Gap between filled and empty levels, outward shift of the neighbours and maximum shift of a host atom of point defects in crystals that contain selenium

Calculated gap between filled and empty levels, outward shift of the neighbours and maximum shift of a host atom for 8 point defects in crystals that contain selenium. Method PBEsol, program unnamed.

```json
[
  {"crystal": "SrGa2Te2Se2", "crystal structure": "Cccm", "defect": "Ga vacancy, cell of 27 atoms", "gap between filled and empty levels (eV)": 0.00, "mean outward shift of neighbours (Å)": -0.167, "max. shift of a host atom (Å)": 0.64},
  {"crystal": "PtSnSe4", "crystal structure": "–", "defect": "Sn vacancy, sheet, cell of 35 atoms", "gap between filled and empty levels (eV)": 0.09, "mean outward shift of neighbours (Å)": -0.203, "max. shift of a host atom (Å)": 0.55},
  {"crystal": "Pb6Te2Se3S", "crystal structure": "P3m1", "defect": "S vacancy, cell of 47 atoms", "gap between filled and empty levels (eV)": 0.00, "mean outward shift of neighbours (Å)": -0.030, "max. shift of a host atom (Å)": 0.18},
  {"crystal": "Pb4Se3S", "crystal structure": "Pmmm", "defect": "S-on-Se antisite (site 1 of 2), cell of 32 atoms", "gap between filled and empty levels (eV)": 0.13, "mean outward shift of neighbours (Å)": -0.047, "max. shift of a host atom (Å)": 0.05},
  {"crystal": "BaLiAgGeSe4", "crystal structure": "I-4", "defect": "Se-on-Ge antisite, cell of 32 atoms", "gap between filled and empty levels (eV)": 0.77, "mean outward shift of neighbours (Å)": 0.154, "max. shift of a host atom (Å)": 0.17},
  {"crystal": "PtSe2", "crystal structure": "–", "defect": "Pt-on-Se antisite, sheet, cell of 36 atoms", "gap between filled and empty levels (eV)": 1.40, "mean outward shift of neighbours (Å)": 0.008, "max. shift of a host atom (Å)": 0.04},
  {"crystal": "Cd2SeS", "crystal structure": "P-4m2", "defect": "S-on-Se antisite, cell of 32 atoms", "gap between filled and empty levels (eV)": 0.71, "mean outward shift of neighbours (Å)": -0.086, "max. shift of a host atom (Å)": 0.09},
  {"crystal": "Cd5Te2SeS2", "crystal structure": "R3m", "defect": "Se-on-Te antisite (site 1 of 2), cell of 30 atoms", "gap between filled and empty levels (eV)": 0.00, "mean outward shift of neighbours (Å)": -0.136, "max. shift of a host atom (Å)": 0.14}
]
```

3 crystals contain tellurium. Their mean gap between filled and empty levels is 0.00 eV, against 0.62 eV for the rest. Crystals with a larger maximum shift of a host atom mostly have a smaller gap between filled and empty levels. Exception: the Sn vacancy in PtSnSe4 has the larger maximum shift of a host atom (0.55 Å vs 0.14 Å for the Se-on-Te antisite in Cd5Te2SeS2), but its gap between filled and empty levels is larger (0.09 eV vs 0.00 eV).